We ran PBE calculations in CP2K on 10 crystals of space group P4/mmm and collected their volume per atom and effective electron mass in the table below.

```
crystal,volume per atom (Å³),electron mass (mₑ)
SrCaHf2O6,13.86,0.491
ZrPbSeO2,19.48,0.136
Sr2HfTiO6,13.19,0.672
SrZrAl2O6,10.33,0.606
K3Ta2NbO9,12.92,0.398
LiZr2BiO6,14.20,0.451
LiGaO2,8.77,0.129
Sr2ZrPbO6,15.31,0.183
ScAlBi2O6,12.34,0.142
KLaSn2O6,14.11,0.159
```

Do not look for a trend between the effective electron mass and the volume per atom here, because the table does not show one.